The following data cover 10 crystals that contain tantalum. Their mean nearest-neighbour distance and formation energy were calculated with MACE-MPA-0, using MACE. Mean atomic masses are taken from the formulae and do not come from the calculations.

\begin{tabular}{lrrrr}
\hline
crystal & structure & mean nearest-neighbour distance (Å) & formation energy (eV/atom) & mean atomic mass (u) \\
\hline
HfTaSi2 & Pmmm & 2.6477 & -0.308 & 103.90 \\
Ta2Co9W & R-3m & 2.4954 & -0.181 & 89.68 \\
Ta3CN2 & P-3m1 & 2.2353 & -0.775 & 97.15 \\
TaNb2N3 & Immm & 2.1806 & -0.951 & 68.13 \\
Ta5NbCN2 & P1 & 2.1683 & -0.781 & 115.30 \\
La2TaAlO7 & Cmmm & 2.1250 & -2.942 & 54.34 \\
Ta2PbO6 & R3 & 2.0437 & -2.718 & 73.90 \\
SrTaZnO4 & I4mm & 2.0418 & -2.461 & 56.85 \\
TiTaWN3 & P-62c & 2.0351 & -0.902 & 75.78 \\
TaNbO5 & I4mm & 1.9226 & -2.760 & 50.55 \\
\hline
\end{tabular}

The mean nearest-neighbour distance ranges from 1.9226 Å for TaNbO5 to 2.6477 Å for HfTaSi2. Where the mean nearest-neighbour distance is larger, the formation energy is generally higher too. The tendency does not hold for La2TaAlO7 and TiTaWN3. Here the crystal with the larger mean nearest-neighbour distance, La2TaAlO7 (2.1250 Å against 2.0351 Å), has the lower formation energy (-2.942 eV/atom against -0.902 eV/atom). With mean nearest-neighbour distances of 2.0418 Å and 2.0351 Å, SrTaZnO4 and TiTaWN3 are hardly distinguishable by mean nearest-neighbour distance, yet the formation energy is -2.461 eV/atom for the one and -0.902 eV/atom for the other.